For this table I ran VASP 6.6.1 with PBEsol on 11 crystals of space group P4/nmm that contain chlorine and took their band gap and mean nearest-neighbour distance from the output. The column with the mean atomic mass is taken from the formula, not from the calculations.

| crystal | band gap (eV) | mean atomic mass (u) | mean nearest-neighbour distance (Å) |
|---|---|---|---|
| SrClF | 5.728 | 47.4 | 2.67 |
| CaClF | 5.517 | 31.5 | 2.54 |
| BaClF | 5.225 | 63.9 | 2.80 |
| Na2ScH4ClO4 | 4.473 | 16.2 | 1.41 |
| SnClF | 2.269 | 57.7 | 2.65 |
| CuCl | 1.038 | 49.5 | 2.36 |
| NdClO | 0.000 | 65.2 | 2.55 |
| PrClO | 0.000 | 64.1 | 2.56 |
| SmClO | 0.000 | 67.3 | 2.54 |
| BaMgPCl | 0.000 | 57.0 | 2.66 |
| CsKTlAgCl6 | 0.000 | 69.7 | 2.80 |

Where the band gap is larger, the mean atomic mass is mostly lower. BaClF and CuCl don't fit the trend. Although BaClF has the larger band gap (5.225 eV versus 1.038 eV), its mean atomic mass is higher: 63.9 u against 49.5 u. For the 4 crystals that contain fluorine I get a mean band gap of 4.685 eV, against 0.787 eV for all the others. The series CaClF 5.517 eV, SrClF 5.728 eV, BaClF 5.225 eV shows no steady trend in band gap down the group.